In the following table I have gathered the mean nearest-neighbour distance and shear modulus of 9 crystals of space group Pmmm, which were obtained from PET-MAD-S 1.6 calculations carried out in UPET 0.3.1.

```
crystal    mean nearest-neighbour distance (Å)  shear modulus (GPa)
Li2Al3Ag3                                2.679                 28.4
Ti2AlCu                                  2.676                 58.0
ZrTaGe2                                  2.697                 58.5
TaNbSiGe                                 2.608                 62.2
TaNbW2                                   2.791                 72.1
Ta4Si3Ge                                 2.552                 89.1
ZrTa3C4                                  2.241                148.0
ZrTi2VC4                                 2.155                166.1
Ta5AlC6                                  2.195                173.3
```

Crystals with a larger mean nearest-neighbour distance tend to have a lower shear modulus, although this is a general tendency and not a strict rule. Not all crystals fit this pattern, as the case of TaNbW2 and Ti2AlCu shows: the mean nearest-neighbour distance of TaNbW2 is larger (2.791 Å against 2.676 Å), while its shear modulus is higher (72.1 GPa against 58.0 GPa). At 2.791 Å, the mean nearest-neighbour distance of TaNbW2 is the largest in the table, whereas ZrTi2VC4 has the smallest mean nearest-neighbour distance, with 2.155 Å.